Calculated density of states near the Fermi level and substitution energy for point defects in crystals that contain titanium

Using the unnamed code with PBEsol, I calculated the density of states near the Fermi level and substitution energy of 12 point defects in crystals that contain titanium, as listed below.

| crystal | crystal structure | defect | DOS within 0.4 eV of the Fermi level (states/eV per atom) | substitution energy (eV) |
|---|---|---|---|---|
| Hf2Ti5N7 | C2/m | Bi-doped, cell of 28 atoms | 0.37 | 8.248 |
| Ti3Al5Co4 | Pm | Mg-doped, cell of 24 atoms | 0.72 | 1.381 |
| TiSi | Pnma | Pt-doped, cell of 32 atoms | 0.51 | 0.648 |
| TiAlCu2 | Heusler | Ag-doped, cell of 32 atoms | 0.46 | 0.631 |
| Ti2CuSb3 | P-4m2 | Ge-doped, cell of 24 atoms | 0.71 | 0.521 |
| TiTaSi4 | F222 | Ga-doped, cell of 36 atoms | 0.26 | 0.421 |
| Ti3VSi4 | Pmmm | Hf-doped, cell of 32 atoms | 0.64 | 0.395 |
| TiSiGe | Fdd2 | Ga-doped, cell of 36 atoms | 0.38 | 0.367 |
| HfTiGa2As2 | C2 | Nb-doped, cell of 36 atoms | 0.31 | 0.147 |
| TiAu | P4/nmm | Pd-doped, cell of 32 atoms | 0.61 | −0.193 |
| Ti2Si3Ge | P2 | As-doped, cell of 36 atoms | 0.34 | −0.308 |
| Ti | hcp | Pt-doped, cell of 36 atoms | 1.31 | −1.656 |

Plotting the substitution energy against the density of states near the Fermi level for these crystals gave no clear pattern. Pt-doped Ti had the highest density of states near the Fermi level in the table (1.31 states/eV per atom), and Ga-doped TiTaSi4 had the lowest density of states near the Fermi level (0.26 states/eV per atom). Defect energies were computed for neutral defects, with atoms exchanged with the pure elements.